### Calculated mean nearest-neighbour distance, formation energy, minimum optical phonon frequency and maximum zone-centre phonon frequency without LO shift of crystals that contain lead

We calculated the mean nearest-neighbour distance, formation energy, minimum optical phonon frequency and maximum zone-centre phonon frequency without LO shift of 8 crystals that contain lead with MACE-MPA-0 in MACE. The results are collected in the table.

| crystal | mean nearest-neighbour distance (Å) | formation energy (eV/atom) | min. optical phonon at Γ (cm⁻¹) | max. phonon at Γ, no LO shift (cm⁻¹) |
|---|---|---|---|---|
| SiGePbC (P3m1) | 2.1149 | 0.597 | 63.23 | 567.2 |
| ZnPbTeSe (P3m1) | 2.7238 | -0.402 | 19.89 | 182.8 |
| SnPb2Te2Se (Cm) | 3.1093 | -0.421 | -41.25 | 143.4 |
| Zn2Hg2PbS5 (Imm2) | 2.4659 | -0.424 | 19.78 | 288.6 |
| Ba2RuPbO6 (P4/mmm) | 2.2281 | -1.827 | -65.89 | 619.1 |
| Sc2SnPbO6 (R3) | 2.1228 | -2.565 | 80.98 | 614.5 |
| Y2ZrPbO6 (R32) | 2.1408 | -2.887 | -260.06 | 623.4 |
| HfSi3PbO9 (P-6c2) | 1.7449 | -2.920 | 11.97 | 1051.0 |

As a tendency, the maximum zone-centre phonon frequency without LO shift is lower for the crystals with a larger mean nearest-neighbour distance. Ba2RuPbO6 does not follow this tendency: its mean nearest-neighbour distance is larger than that of SiGePbC (2.2281 Å compared with 2.1149 Å), yet its maximum zone-centre phonon frequency without LO shift is higher (619.1 cm⁻¹ compared with 567.2 cm⁻¹). In this set, HfSi3PbO9 has the smallest mean nearest-neighbour distance, 1.7449 Å, and SnPb2Te2Se the largest, 3.1093 Å. Negative entries in the phonon table denote imaginary frequencies. Their presence indicates that the structure is not stable in this form.